Computed values of the density and volume per atom are given for 9 crystals that contain tin. We used PBE+D3(BJ) within the unnamed code. The mean atomic mass column requires no calculation. The formula alone determines it.

\begin{tabular}{lrrrr}
\hline
crystal & structure & mean atomic mass (u) & density (g/cm³) & volume per atom (Å³) \\
\hline
SnO2 & Pa-3 & 50 & 7.369 & 11.3 \\
SnO2 & rutile & 50 & 6.744 & 12.4 \\
SnO2 & C2/m & 50 & 6.255 & 13.3 \\
SnO2 & P-3m1 & 50 & 6.080 & 13.7 \\
Nb3Sn & Pm-3n & 99 & 9.095 & 18.1 \\
Sn5Se4S6 & P1 & 73 & 5.120 & 23.8 \\
Sn3Se & Fm-3m & 109 & 7.296 & 24.8 \\
SnTe & R3m & 123 & 6.515 & 31.4 \\
CsSnI3 & cubic perovskite & 126 & 4.455 & 47.1 \\
\hline
\end{tabular}

We observe a positive trend between the mean atomic mass and the volume per atom. Exceptions may occur. Nb3Sn and Sn5Se4S6 run against this trend. Nb3Sn has the higher mean atomic mass (99 u against 73 u). Yet its volume per atom is smaller (18.1 Å³ against 23.8 Å³). Averaged over the 4 crystals that contain oxygen, the volume per atom is 12.7 Å³. The other crystals give a mean of 29.0 Å³.